### Calculation results for films with (11-20) faces, mean nearest-neighbour distance, minimum direct gap and surface energy

The table covers 14 films with (11-20) faces. Its columns give the mean nearest-neighbour distance, minimum direct gap and surface energy. Every value comes from a calculation with PBEsol in GPAW 26.7.0.

| crystal | crystal structure | film | mean nearest-neighbour distance (Å) | minimum direct gap (eV) | surface energy (J/m²) |
|---|---|---|---|---|---|
| YAlN2(11-20) | R-3m | 4.8 Å | 2.0570 | 0.43 | 2.33 |
| Al3AsP2(11-20) | P3m1 | 7.8 Å | 2.3563 | 1.36 | 0.90 |
| Zn3CdO4(11-20) | P3m1 | 6.6 Å | 1.9294 | 1.11 | 0.86 |
| Al2AsP(11-20) | P3m1 | 11.8 Å | 2.3711 | 1.56 | 0.79 |
| GaSb(11-20) | wurtzite | 12.9 Å | 2.6289 | 0.91 | 0.49 |
| Li4PCl(11-20) | R-3m | 6.3 Å | 2.3963 | 1.23 | 0.45 |
| CaMgTe2(11-20) | P3m1 | 11.8 Å | 2.8223 | 2.43 | 0.30 |
| ZnCdTeSe(11-20) | P3m1 | 8.6 Å | 2.4987 | 1.68 | 0.29 |
| GeSnTeS(11-20) | R3m | 8.3 Å | 2.5758 | 0.76 | 0.29 |
| ZnCdSe2(11-20) | P3m1 | 4.1 Å | 2.4179 | 2.40 | 0.27 |
| Cd2AsBr(11-20) | P3m1 | 4.4 Å | 2.5514 | 2.19 | 0.15 |
| BaTiSe3(11-20) | P3m1 | 4.5 Å | 2.5046 | 1.70 | 0.10 |
| KAsF6(11-20) | R-3 | 11.1 Å | 1.8970 | 5.04 | 0.06 |
| CuCl(11-20) | wurtzite | 5.6 Å | 2.2329 | 2.09 | 0.00 |

The surface energy tends to fall as the minimum direct gap rises. It is mostly lower where the minimum direct gap is larger. Check Al2AsP(11-20) and GeSnTeS(11-20) for yourself. Al2AsP(11-20) has the larger minimum direct gap (1.56 eV, against 0.76 eV for GeSnTeS(11-20)), yet its surface energy (0.79 J/m²) is higher than that of GeSnTeS(11-20) (0.29 J/m²). Another counterexample is CaMgTe2(11-20) compared with BaTiSe3(11-20). CaMgTe2(11-20) has the larger minimum direct gap (2.43 eV vs. 1.70 eV). Its surface energy is higher (0.30 J/m² vs. 0.10 J/m²). The mean minimum direct gap is 2.54 eV for the 4 crystals that contain arsenic. It is 1.47 eV for the remaining ones.